## Crystals that contain arsenic: volume per atom and bulk modulus

Calculated values of volume per atom and bulk modulus are tabulated for 12 crystals that contain arsenic. The method is MACE-MPA-0 and the program MACE 0.3.16.

| crystal | volume per atom (Å³) | bulk modulus (GPa) |
|---|---|---|
| GaTlAsP (Ima2) | 25.647 | 57.91 |
| SrCo2AsP (P4/mmm) | 17.474 | 88.82 |
| Al3Ga2InAs6 (P31m) | 24.504 | 67.85 |
| BaCaPd4As4 (I4/mmm) | 20.747 | 48.70 |
| Ag6AsPO6 (R3) | 14.380 | 67.59 |
| AlAs (NiAs type) | 18.552 | 81.24 |
| AlIn2TlSbAs3 (Cm) | 29.874 | 47.92 |
| Al2GaSbAs2N2 (P3m1) | 18.671 | 80.24 |
| Al2SbAs (Pmn2_1) | 26.307 | 61.97 |
| Fe6Ni2AsP3 (Pm) | 11.265 | 140.06 |
| ZnRuAs2 (R3m) | 22.000 | 63.53 |
| MgGeSbAs (Ama2) | 28.980 | 43.32 |

The bulk modulus ranges from 43.32 GPa for MgGeSbAs to 140.06 GPa for Fe6Ni2AsP3. Crystals with a larger volume per atom mostly have a lower bulk modulus. Compare Al3Ga2InAs6 with BaCaPd4As4: the volume per atom is 24.504 Å³ and 20.747 Å³ respectively, so Al3Ga2InAs6 has the larger volume per atom, yet its bulk modulus is higher (67.85 GPa against 48.70 GPa). Averaged over the 4 crystals that contain phosphorus, the bulk modulus is 88.59 GPa, against 61.85 GPa for the rest.